In this exercise we examine 10 indium-doped crystals that contain germanium. The table reports their change in volume per atom and distance to the site's neighbours, each calculated with MACE-MPA-0 as implemented in MACE.

| crystal | crystal structure | defect | change in volume (%) | mean distance to neighbours (Å) |
|---|---|---|---|---|
| Si5GeN8 | Pm | In-doped, cell of 28 atoms | 4.61 | 2.04 |
| HfSiGe2O8 | Pmmm | In-doped, cell of 36 atoms | 3.92 | 2.13 |
| SiGe | P6_3mc | In-doped, cell of 32 atoms | 2.20 | 2.55 |
| Si2Ge | Cm | In-doped, cell of 24 atoms | 2.92 | 2.56 |
| SiGe3 | P-3m1 | In-doped, cell of 32 atoms | 1.85 | 2.60 |
| SnGeSiC | P6_3mc | In-doped, cell of 32 atoms | 1.14 | 2.61 |
| Ge7Pb | P3m1 | In-doped, cell of 32 atoms | 1.60 | 2.63 |
| SiGeSn | Cm | In-doped, cell of 24 atoms | 0.39 | 2.64 |
| W2MoSi5Ge | Cm | In-doped, cell of 36 atoms | 0.94 | 2.72 |
| GeTe | R3m | In-doped, cell of 54 atoms | 0.38 | 3.13 |

The change in volume per atom is largest for In-doped Si5GeN8, which reaches 4.61 %, and smallest for In-doped GeTe, which has 0.38 %. On the whole, crystals with a larger change in volume per atom have a smaller distance to the site's neighbours. The tendency does not hold in every case. Compare In-doped Si2Ge and In-doped SiGe: the former has the larger change in volume per atom (2.92 % against 2.20 %), but its distance to the site's neighbours is larger (2.56 Å against 2.55 Å).